Crystals that contain fluorine: calculated band gaps

Calculations with HSE06@PBE in GPAW provided the band gaps of 18 crystals that contain fluorine, which are listed in the table below. Structural relaxation preceded these calculations and was performed with PBE. The mean atomic mass in the table is not a calculated result but follows directly from the chemical formula.

```
crystal       structure  band gap (eV)  mean atomic mass (u)
RbF         zinc blende           6.71                    52
Tl12Br8NF          P4/m           1.68                   142
MgF2               Pa-3           9.00                    21
BeF2             P6_222          10.28                    16
CsInPb2F6            R3           4.53                    78
CaClF            P4/nmm           7.39                    32
RbKCd2F6          Fm-3m           4.99                    46
NaLi2F3          I4/mmm           9.49                    16
Ca2SbF             R-3m           1.43                    55
LiF            wurtzite           9.68                    13
BaLiGaF6          P-31c           8.35                    36
Cs2YAgF6          Fm-3m           5.36                    58
CaPbF4           P4/mmm           5.88                    54
SrF2           fluorite           8.85                    42
Cs2Pb2I3F3         Pmm2           3.41                   112
CsRbClF            P4mm           6.21                    68
Cs2HgPbF6        P4/mmm           1.76                    79
CsRbF2             R-3m           7.37                    64
```

With 10.28 eV, the band gap of BeF2 is the largest in the table. That of Ca2SbF, 1.43 eV, is the smallest. A crystal with a higher mean atomic mass usually has a smaller band gap, with some exceptions. The trend does not hold for CsRbF2 and RbKCd2F6. Although the mean atomic mass of CsRbF2 is higher, at 64 u compared with 46 u, its band gap is larger: 7.37 eV against 4.99 eV. Of the crystals in the table, 3 contain lithium. Their mean band gap is 9.17 eV, against 5.66 eV for the others.

Not all of these crystals are necessarily accessible in practice. The calculations do not address this, and some exist only on paper.